The table lists the maximum shift of a host atom, defect formation energy and outward shift of the neighbours of 9 point defects in crystals that contain aluminium, which we calculate with MACE-MPA-0 in MACE.

| crystal | crystal structure | defect | max. shift of a host atom (Å) | defect formation energy (eV) | mean outward shift of neighbours (Å) |
|---|---|---|---|---|---|
| Al2CoRu | P4/mmm | Co vacancy, cell of 31 atoms | 0.04 | 1.22 | -0.019 |
| Al2PN | R3m | P vacancy, +0.75% biaxial strain in the (0001) plane, cell of 27 atoms | 0.36 | 1.99 | -0.194 |
| AlGaInN3 | P3m1 | Al-on-Ga antisite, cell of 24 atoms | 0.06 | -1.82 | -0.051 |
| Al3GaAs3P | R3m | Al-on-P antisite, cell of 32 atoms | 0.15 | 1.92 | 0.089 |
| AlAuO2 | P6_3/mmc | O vacancy, cell of 31 atoms | 0.87 | 3.84 | -0.182 |
| Al2CoNi | Imm2 | Co vacancy (site 3 of 3), cell of 23 atoms | 0.07 | 0.98 | -0.050 |
| AlGa5N6 | P31m | Ga vacancy (site 1 of 2), cell of 35 atoms | 0.21 | 6.26 | 0.199 |
| Al3Ga2InN6 | P3m1 | In-on-Al antisite (site 1 of 3), cell of 36 atoms | 0.22 | 3.07 | 0.209 |
| Al5As2P3 | R3m | Al vacancy (site 2 of 5), cell of 29 atoms | 0.41 | 3.62 | -0.323 |

The defect formation energy and the maximum shift of a host atom tend to move together: where the defect formation energy is higher, the maximum shift of a host atom is usually larger too. The Ga vacancy in AlGa5N6 departs from this tendency. Its defect formation energy is higher than that of the P vacancy in Al2PN (6.26 eV against 1.99 eV), but its maximum shift of a host atom is smaller (0.21 Å against 0.36 Å). Among the crystals, the O vacancy in AlAuO2 reaches the largest maximum shift of a host atom with 0.87 Å, while the Co vacancy in Al2CoRu shows the smallest maximum shift of a host atom with 0.04 Å.

The protocol considers neutral defects only and references their energies to the pure elements for the exchanged atoms.